Results for point defects in crystals that contain oxygen: maximum atomic spin moment and maximum gap near the Fermi level

Collected below are the maximum atomic spin moment and maximum gap near the Fermi level of 10 point defects in crystals that contain oxygen, obtained from PW91 calculations carried out with SIESTA. Relaxation of the crystal structures had been carried out with PBE before the present calculations.

```
crystal,crystal structure,defect,max. spin moment of an atom (μB),max. gap near the Fermi level (eV)
MgZnW2O8,P2,"Ta-doped, cell of 24 atoms",0.1,2.97
AlGa3O6,R3,"Pb-doped, cell of 40 atoms",0.2,1.38
GaInCu2O4,P-3m1,"In vacancy, cell of 31 atoms",0.3,0.26
CdMoSnO6,P312,"H interstitial, cell of 28 atoms",0.3,1.74
MgZn4CdO6,Cm,"Zn vacancy (site 3 of 4), cell of 35 atoms",0.4,1.05
Mg2TiGeO6,R3,"F-doped, cell of 40 atoms",0.5,3.12
In2CdO4,spinel,"Cd vacancy, cell of 27 atoms",0.5,0.74
SnSiO4,C222_1,"Si vacancy, cell of 23 atoms",1.0,1.10
MgHfTa2O8,C2,"Ta vacancy (site 1 of 2), cell of 23 atoms",1.1,2.75
Li2HfWO6,R3,"Ni-doped, cell of 40 atoms",1.3,1.24
```

Of the crystals listed, Ni-doped Li2HfWO6 has the largest maximum atomic spin moment, at 1.3 μB, and Ta-doped MgZnW2O8 the smallest, at 0.1 μB. In this set, knowing the maximum atomic spin moment of a crystal says little about its maximum gap near the Fermi level.